The table below lists the volume per atom, formation energy and band gap of 11 crystals of three elements, which I calculated with LAK in VASP 6.6.1.

```
crystal                volume per atom (Å³)  formation energy (eV/atom)  band gap (eV)
LaScO3 (R-3c)                          13.7                     -3.8968           4.77
Li4IBr3 (Pm-3m)                        23.1                     -1.7292           5.76
Ta2VMo3 (P4/mmm)                       16.6                     -0.1371           0.00
ScTaO4 (Cmmm)                          12.1                     -3.5341           3.14
PbTiO3 (P4mm)                          13.8                     -2.6853           2.36
TiGeSe4 (Cmmm)                         24.2                     -0.4407           0.00
Mg4Te3S (Cm)                           31.3                     -1.1014           2.55
TiNiSi (half-Heusler)                  14.6                     -0.6805           0.91
CaZnO2 (P3m1)                          15.1                     -2.3474           2.07
ThSiO4 (I4_1/amd)                      13.7                     -3.7331           5.59
TaWC (P3m1)                            13.3                     -0.3500           0.00
```

- Mean band gap: 3.59 eV for the 5 crystals that contain oxygen, 1.54 eV for the others.
- Crystals with a larger band gap tend to have a lower formation energy, though not in every case.
- Not every crystal fits. Compared with ScTaO4, Li4IBr3 has a larger band gap (5.76 eV versus 3.14 eV) but a higher formation energy (-1.7292 eV/atom versus -3.5341 eV/atom).